Crystals of four elements: Young's modulus, elastic constant C44 and Debye temperature

The table below lists the Young's modulus, elastic constant C44 and Debye temperature of 11 crystals of four elements, all calculated at the Stillinger-Weber level with LAMMPS 22 Jul 2025.

| crystal | structure | Young's modulus (GPa) | C44 (GPa) | elastic Debye temperature (K) |
|---|---|---|---|---|
| Zn2CdHg3Te6 | P3m1 | 45.51 | 14 | 164.4 |
| Zn6CdTe5Se2 | R3m | 64.48 | 23 | 230.3 |
| Zn4HgSe2S3 | R3m | 74.79 | 28 | 271.1 |
| Cd4TeSeS2 | P3m1 | 76.65 | 29 | 259.6 |
| Cd5TeSe2S2 | I-4m2 | 76.75 | 35 | 258.9 |
| Zn6Te4SeS | P3 | 79.71 | 26 | 265.8 |
| Zn5HgSe3S3 | P3m1 | 81.70 | 31 | 285.0 |
| ZnCd2Se2S | I-4m2 | 83.64 | 35 | 282.2 |
| Zn5CdTeS5 | P3m1 | 86.87 | 24 | 316.7 |
| Zn6Te3Se2S | P3m1 | 88.97 | 28 | 286.6 |
| Cd5HgSeS5 | P3m1 | 91.06 | 33 | 290.3 |

Taken as a whole, the table shows the Young's modulus increasing with the Debye temperature, albeit not in every case. Compare Zn4HgSe2S3 with Cd5TeSe2S2: the Debye temperature is higher for Zn4HgSe2S3 (271.1 K, against 258.9 K), whereas the Young's modulus is lower (74.79 GPa, against 76.75 GPa).